Calculations with PBE+D3(BJ) in VASP have given us the mean nearest-neighbour distance, band gap and density of 9 crystals that contain oxygen, which are set out in the table below. We list the mean atomic mass only for reference, since it follows from the chemical formula and not from the calculations.

```
crystal                 mean atomic mass (u)  mean nearest-neighbour distance (Å)  band gap (eV)  density (g/cm³)
GeCN2O (Cc)                               26                                1.514           3.83             4.34
AgAuI2O8 (R3m)                            57                                1.881           0.00             3.00
CdNiO4 (Amm2)                             39                                1.961           0.00             6.03
MgZnO2 (Pmma)                             30                                2.001           1.55             4.47
ZnSnO2 (Pmm2)                             54                                2.073           1.29             5.45
MgTeO (R3)                                56                                2.107           0.41             5.53
Sr2CaCu2Bi2O8 (I4/mmm)                    59                                2.158           0.00             6.84
TlHg3O2 (Pmma)                           140                                2.282           0.00            10.06
PbSO (P4/nmm)                             85                                2.521           0.00             8.13
```

Of all the entries, PbSO shows the largest mean nearest-neighbour distance, namely 2.521 Å, and GeCN2O the smallest, namely 1.514 Å. The table suggests that a larger mean nearest-neighbour distance goes, more often than not, with a higher density. The comparison between ZnSnO2 and CdNiO4 runs the other way. Although the mean nearest-neighbour distance of ZnSnO2 is larger, at 2.073 Å against 1.961 Å, its density is lower, at 5.45 g/cm³ against 6.03 g/cm³.